**Computed values for point defects in crystals that contain tellurium: defect formation energy, maximum shift of a host atom and outward shift of the neighbours**

The following table gives calculated values for 10 point defects in crystals that contain tellurium: the defect formation energy, maximum shift of a host atom and outward shift of the neighbours, obtained with PET-OMAD-S+D3(BJ) in UPET.

\begin{tabular}{lrrrrr}
\hline
crystal & crystal structure & defect & defect formation energy (eV) & max. shift of a host atom (Å) & mean outward shift of neighbours (Å) \\
\hline
Ga4Te3S & P3m1 & S-on-Te antisite (site 3 of 3), −2\% biaxial strain in the (0001) plane, cell of 32 atoms & -0.85 & 0.111 & -0.11 \\
Sb4Te3Se3 & Cm & Te-on-Sb antisite (site 2 of 4), cell of 30 atoms & 0.69 & 0.092 & 0.03 \\
MgZnHgTe3 & P3m1 & Hg-on-Zn antisite, cell of 24 atoms & 0.44 & 0.295 & 0.13 \\
Mg4TeSe3 & R3m & Se vacancy (site 1 of 3), −3\% biaxial strain in the (0001) plane, cell of 31 atoms & 3.96 & 0.533 & -0.27 \\
W4Te3Se5 & P3m1 & Se-on-W antisite (site 2 of 4), cell of 36 atoms & 3.20 & 0.244 & 0.12 \\
NaSbTeSe & Pmn2\_1 & Na vacancy, cell of 31 atoms & 2.81 & 0.140 & -0.02 \\
Zn5Te2S3 & C2 & Te vacancy, cell of 39 atoms & 3.04 & 0.943 & -0.31 \\
Sb4Te5Se & P1 & Sb vacancy (site 1 of 4), cell of 29 atoms & 1.21 & 0.253 & -0.08 \\
MgCd3Te2Se2 & Pm & Mg vacancy, cell of 31 atoms & 3.16 & 0.514 & -0.42 \\
Sb4Te3S3 & R3m & S-on-Te antisite (site 2 of 3), cell of 30 atoms & -0.30 & 0.085 & -0.08 \\
\hline
\end{tabular}

No crystal in the table has a defect formation energy above that of the Se vacancy in Mg4TeSe3, which is 3.96 eV, and none has one below that of the S-on-Te antisite in Ga4Te3S, which is −0.85 eV. Crystals with a larger maximum shift of a host atom tend to have a higher defect formation energy as well, though not without exception.

Not every pair follows the tendency. The Hg-on-Zn antisite in MgZnHgTe3 has the larger maximum shift of a host atom (0.295 Å, compared with 0.140 Å for the Na vacancy in NaSbTeSe), yet its defect formation energy is lower (0.44 eV, compared with 2.81 eV). The comparison of the Te vacancy in Zn5Te2S3 with the Se-on-W antisite in W4Te3Se5 shows the same kind of departure. Although the Te vacancy in Zn5Te2S3 has a larger maximum shift of a host atom than the Se-on-W antisite in W4Te3Se5 (0.943 Å versus 0.244 Å), its defect formation energy is lower, 3.04 eV as opposed to 3.20 eV. The 6 crystals that contain selenium have a mean defect formation energy of 2.50 eV. For the others, the mean is 0.58 eV. Each defect is neutral, and its energy is counted for atoms exchanged with the pure elements.